# Table of electron affinity, minimum direct gap and mean nearest-neighbour distance for films that contain zinc

Listed are 13 films that contain zinc and their electron affinity, minimum direct gap and mean nearest-neighbour distance. The calculations used LDA and were carried out in VASP.

| crystal | crystal structure | film | electron affinity (eV) | minimum direct gap (eV) | mean nearest-neighbour distance (Å) |
|---|---|---|---|---|---|
| Zn2TeSe(11-20) | P3m1 | 4.1 Å | 3.3 | 2.69 | 2.393 |
| ZnS(11-20) | R3m | 3.7 Å | 3.4 | 3.00 | 2.216 |
| Zn4SeS3(11-20) | P3m1 | 3.8 Å | 3.4 | 2.99 | 2.233 |
| MgZn2TeS2(010) | – | 12 Å, Te at the surface | 3.6 | 1.10 | 2.342 |
| MgZn4S5(11-20) | R3m | 7.6 Å | 3.7 | 2.55 | 2.260 |
| MgZn2SeS2(010) | – | 12 Å, Se at the surface | 3.7 | 2.12 | 2.314 |
| Zn5TeSe4(11-20) | R3m | 6.0 Å | 4.0 | 1.83 | 2.392 |
| MgZn2O3(11-20) | P3m1 | 9.6 Å | 4.2 | 1.68 | 1.904 |
| MgZn3O4(11-20) | P3m1 | 6.4 Å | 4.3 | 1.81 | 1.885 |
| ZnCdHgS3(010) | Imm2 | 5.9 Å | 4.5 | 1.32 | 2.375 |
| ZnSnP2(110) | I-42d | 7.9 Å | 4.7 | 1.04 | 2.355 |
| InGaZnO4(11-20) | R3m | 6.6 Å | 4.9 | 1.78 | 1.918 |
| ZnSnO3(001) | C2/m | 11.6 Å | 6.4 | 1.75 | 1.929 |

Among these crystals, ZnS(11-20) has the largest minimum direct gap (3.00 eV) and ZnSnP2(110) the smallest minimum direct gap (1.04 eV). There is a broad trend in the table. A larger electron affinity tends to go with a smaller minimum direct gap, though not in every case.

MgZn3O4(11-20) and MgZn2TeS2(010) go against this. Although MgZn3O4(11-20) has the larger electron affinity of the two (4.3 eV and 3.6 eV), its minimum direct gap of 1.81 eV is larger than the 1.10 eV of MgZn2TeS2(010). Splitting the table helps here. The 4 crystals that contain selenium have a mean minimum direct gap of 2.41 eV, the others one of 1.78 eV.